Crystals of space group Cc that contain nitrogen: calculated density and lattice parameter c

Here you find 15 crystals of space group Cc that contain nitrogen with their density and lattice parameter c, each calculated with PET-OMat-S in UPET.

| crystal | density (g/cm³) | c (Å) |
|---|---|---|
| RuWN2 | 12.25 | 5.69 |
| WMoN2 | 12.50 | 5.74 |
| AlGa2N3 | 5.07 | 5.51 |
| Ga3As2N | 5.47 | 6.45 |
| AlB2N3 | 2.75 | 6.06 |
| Si2GeN4 | 4.23 | 5.73 |
| Ga3Sb2N | 5.83 | 6.74 |
| Ge2PNO | 4.01 | 5.68 |
| AlIn2N3 | 5.90 | 5.86 |
| ZrHf3N2 | 11.57 | 6.23 |
| HfSi2N4 | 6.36 | 5.72 |
| ZnInSiN3 | 5.68 | 5.23 |
| SiGeN2O | 3.65 | 5.03 |
| Hf3RuN2 | 12.96 | 5.86 |
| Ga3P2N | 4.56 | 6.29 |

Ga3Sb2N has the largest lattice parameter c in the table, 6.74 Å, and SiGeN2O has the smallest, 5.03 Å. This set of crystals shows no clear link between density and lattice parameter c. Averaged over the 4 crystals that contain silicon, the lattice parameter c comes to 5.43 Å. The other crystals give a mean of 6.01 Å. Only one element changes in Ga3P2N 6.29 Å, Ga3As2N 6.45 Å, Ga3Sb2N 6.74 Å, moving down its group, and each step raises the lattice parameter c.